Distance to the site's neighbours and density of states near the Fermi level for point defects in crystals that contain tin

Each of the 17 point defects in crystals that contain tin below appears with its distance to the site's neighbours and density of states near the Fermi level, computed with PBE in VASP.

| crystal | crystal structure | defect | mean distance to neighbours (Å) | DOS within 0.4 eV of the Fermi level (states/eV per atom) |
|---|---|---|---|---|
| Si2Ge3Sn | P3m1 | In-doped, cell of 24 atoms | 2.6088 | 0.14 |
| Si3Sn | P-6m2 | Sb-doped, cell of 32 atoms | 2.6511 | 0.14 |
| GeSn7 | P-43m | In-doped, cell of 32 atoms | 2.8544 | 0.14 |
| SiGe2Sn | P3m1 | Ta-doped, cell of 36 atoms | 2.5286 | 0.18 |
| MgCu4Sn | F-43m | Pb-doped, cell of 24 atoms | 3.0093 | 0.20 |
| ZrSnTe | P4/nmm | Pb-doped, cell of 24 atoms | 3.2415 | 0.27 |
| CuAg11Sn4 | Pmm2 | 12.5% Ge | 2.9620 | 0.29 |
| CuAg2Sn | P2_1/m | 12.5% Pb, −1.2% biaxial strain in the (001) plane | 3.1101 | 0.30 |
| Cu2SnBi | P-6m2 | As-doped, cell of 32 atoms | 2.6773 | 0.39 |
| AuSn2 | Pbca | In-doped, cell of 24 atoms | 2.8792 | 0.40 |
| Zr2SnC | P6_3/mmc | N-doped, cell of 32 atoms | 2.3058 | 0.41 |
| NiCuAgSn | Pmm2 | 25% In | 2.8238 | 0.44 |
| YNb6Sn6 | P6/mmm | 4.17% Al | 2.9065 | 0.45 |
| Ti2SnC | P6_3/mmc | Ga-doped, cell of 32 atoms | 3.0455 | 0.46 |
| La3Sn7 | Cmmm | 14.3% In | 3.3569 | 0.57 |
| VCo2Sn | Heusler | 25% Al | 2.4707 | 0.80 |
| ScCoSn | Fmmm | 12.5% Ni | 2.7250 | 0.97 |

Among these crystals, the largest distance to the site's neighbours belongs to La3Sn7 with 14.3% In, at 3.3569 Å, and the smallest to N-doped Zr2SnC, at 2.3058 Å. The distance to the site's neighbours and the density of states near the Fermi level show no clear relation in this table. Averaged over the 3 crystals that contain silicon, the distance to the site's neighbours is 2.5962 Å, compared with 2.8834 Å for the rest.